Using VASP with LDA, we calculated the gap between filled and empty levels, outward shift of the neighbours and maximum shift of a host atom of 10 oxygen vacancies in crystals that contain oxygen. The table summarizes the values.

| crystal | crystal structure | defect | gap between filled and empty levels (eV) | mean outward shift of neighbours (Å) | max. shift of a host atom (Å) |
|---|---|---|---|---|---|
| YClO | P4/nmm | O vacancy, cell of 23 atoms | 1.66 | 0.03 | 0.04 |
| CrClO | – | O vacancy, sheet, cell of 23 atoms | 0.36 | -0.01 | 0.08 |
| YNbO4 | P2_1 | O vacancy (next to 2 Nb, 3 O and 2 Y), cell of 23 atoms | 0.07 | -0.02 | 0.09 |
| Mg2ZnO3 | P2_1/m | O vacancy (next to 5 Mg and 1 Zn), cell of 23 atoms | 2.15 | -0.02 | 0.49 |
| Mg3Zn2O5 | C2/m | O vacancy (next to 5 Mg and 1 Zn), cell of 29 atoms | 2.39 | -0.02 | 0.47 |
| AlGaO3 | C2/m | O vacancy (next to 3 Al and 1 Ga), cell of 29 atoms | 2.62 | -0.02 | 0.37 |
| Al2GaInO6 | Cm | O vacancy (next to 3 Al and 1 Ga), cell of 29 atoms | 1.97 | -0.07 | 0.85 |
| Mn2MoSnO7 | Cm | O vacancy (site 1 of 5), cell of 32 atoms | 0.00 | -0.18 | 0.74 |
| ZnO | wurtzite | O vacancy, cell of 35 atoms | 1.79 | -0.22 | 0.26 |
| SiO2 | P4_12_12 | O vacancy, cell of 23 atoms | 5.45 | -0.28 | 0.98 |

The outward shift of the neighbours and the maximum shift of a host atom mostly move in opposite directions. A crystal with a larger outward shift of the neighbours usually has a smaller maximum shift of a host atom. Compare the O vacancy in Mg2ZnO3 and the O vacancy in ZnO: the outward shift of the neighbours is larger for the O vacancy in Mg2ZnO3 (-0.02 Å as opposed to -0.22 Å), yet the maximum shift of a host atom of the O vacancy in Mg2ZnO3 is larger, at 0.49 Å against 0.26 Å. At the upper end of the outward shift of the neighbours values is the O vacancy in YClO, with 0.03 Å. At the lower end is the O vacancy in SiO2, with -0.28 Å.